Calculations with PBEsol in VASP 6.6.1 supplied the change in volume per atom, distance to the site's neighbours and maximum atomic spin moment shown here for 10 point defects in crystals that contain platinum.

```
crystal,crystal structure,defect,change in volume (%),mean distance to neighbours (Å),max. spin moment of an atom (μB)
FeNi5Pt2,P4/mmm,20% Pd,4.6,2.6330,2.918
CoPtO2,R-3m,25% Cu,1.9,1.9696,0.631
Cs2PtC2,P-3m1,"Rh-doped, cell of 30 atoms",0.5,1.9621,0.537
Fe6CoPt,P4/mmm,16.7% Mn,0.2,2.5352,2.611
Mn2Pt2SnSb,R3m,25% Cr,0.0,2.6564,3.677
Al2CoPt,P4/mmm,"Fe-doped, cell of 32 atoms",-0.1,2.4757,0.800
Al3NiPtRh,P4mm,8.33% Fe,-0.3,2.7013,2.868
Sr4PtO6,R-3c,"Rh-doped, cell of 44 atoms",-0.3,2.0444,0.517
Cs2PtF6,Fm-3m,16.7% O,-0.5,1.8601,0.506
FeNiPt,P3m1,25% Ga,-1.4,2.6347,2.692
```

Distance to the site's neighbours and maximum atomic spin moment tend to rise together here: where the distance to the site's neighbours is larger, the maximum atomic spin moment is usually larger too. For Al3NiPtRh with 8.33% Fe (distance to the site's neighbours 2.7013 Å, maximum atomic spin moment 2.868 μB) and FeNi5Pt2 with 20% Pd (distance to the site's neighbours 2.6330 Å, maximum atomic spin moment 2.918 μB), the tendency fails: the larger distance to the site's neighbours belongs to Al3NiPtRh with 8.33% Fe, yet its maximum atomic spin moment is smaller. Values of distance to the site's neighbours range from 1.8601 Å for Cs2PtF6 with 16.7% O up to 2.7013 Å for Al3NiPtRh with 8.33% Fe.